Table of maximum gap near the Fermi level and distance to the site's neighbours for point defects in crystals that contain indium

The following 9 point defects in crystals that contain indium were calculated with r2SCAN, using VASP 6.6.1. For each crystal the table shows the maximum gap near the Fermi level and distance to the site's neighbours.

| crystal | crystal structure | defect | max. gap near the Fermi level (eV) | mean distance to neighbours (Å) |
|---|---|---|---|---|
| InTlTe2 | I4/mcm | 12.5% Pb | 0.5 | 3.0154 |
| In2S3 | R-3c | Bi-doped, cell of 40 atoms | 1.0 | 2.7754 |
| ScInN2 | P2/m | 16.7% Se | 0.5 | 2.7423 |
| InAs | zinc blende | 25% Mg | 0.7 | 2.6009 |
| YSc2In3N6 | Cm | 8.33% O | 1.3 | 2.4021 |
| YSc2InN4 | P2/m | 6.25% O | 1.4 | 2.3730 |
| Sc4InN5 | R-3m | 8.33% Hf | 0.8 | 2.2253 |
| AlInO3 | P6_3/mmc | F-doped, cell of 30 atoms | 2.6 | 1.9469 |
| InCu7O4 | C2/m | 8.33% N | 0.3 | 1.8343 |

Sorting the table by distance to the site's neighbours does not bring the maximum gap near the Fermi level into any recognizable order. Looking at the distance to the site's neighbours column, the largest value is 3.0154 Å for InTlTe2 with 12.5% Pb and the smallest is 1.8343 Å for InCu7O4 with 8.33% N.